The following table gives distance to the site's neighbours and change in volume per atom for 18 point defects in crystals that contain barium, as calculated by UPET 0.3.1 at the PET-OMat-S level.

\begin{tabular}{lrrrr}
\hline
crystal & crystal structure & defect & mean distance to neighbours (Å) & change in volume (\%) \\
\hline
BaAuAs & P6\_3/mmc & Y-doped, cell of 24 atoms & 3.366 & -3.12 \\
BaNa2S2 & P-3m1 & P-doped, cell of 30 atoms & 3.032 & 0.79 \\
BaSi2 & Pnma & F-doped, cell of 24 atoms & 2.600 & -0.15 \\
Ba3ZrTi2O9 & Amm2 & 5.56\% P & 2.403 & 5.01 \\
Ba2ZrSnO6 & P4/mmm & La-doped, cell of 40 atoms & 2.293 & 3.81 \\
BaBiO3 & C2/m & 25\% Pb & 2.258 & -1.04 \\
BaBBiS4 & P-1 & Zn-doped, cell of 42 atoms & 2.222 & 1.65 \\
BaMgMnO3 & Imm2 & Li-doped, cell of 36 atoms & 2.191 & -1.28 \\
BaSrTi2O6 & Amm2 & In-doped, cell of 30 atoms & 2.150 & 3.04 \\
Ba2CuSeO2 & P4/mmm & P-doped, cell of 24 atoms & 2.138 & 6.65 \\
BaSrZrTiO6 & F-43m & 16.7\% N & 2.113 & 2.20 \\
Ba2TiSnO6 & Fm-3m & Hf-doped, cell of 40 atoms & 2.103 & 0.08 \\
Ba4Zr2HfTiO12 & I4mm & 4.17\% N & 2.092 & 0.53 \\
Ba2ZrTiO6 & P4mm & Ta-doped, cell of 40 atoms & 1.989 & 0.56 \\
Ba2MnO3 & C2/c & Ga-doped, cell of 24 atoms & 1.905 & -0.49 \\
BaRu2O6 & P-31m & Co-doped, cell of 27 atoms & 1.899 & -1.88 \\
Ba2HfTiO6 & Pmm2 & 8.33\% N & 1.879 & 0.44 \\
BaSr2MgGe2O8 & P-3m1 & N-doped, cell of 28 atoms & 1.789 & 0.38 \\
\hline
\end{tabular}

Change in volume per atom ranges from -3.12 % for Y-doped BaAuAs to 6.65 % for P-doped Ba2CuSeO2. Distance to the site's neighbours and change in volume per atom show no clear relation in this table. Distance to the site's neighbours is almost equal for Li-doped BaMgMnO3 (2.191 Å) and In-doped BaSrTi2O6 (2.150 Å), whereas change in volume per atom is -1.28 % and 3.04 % respectively.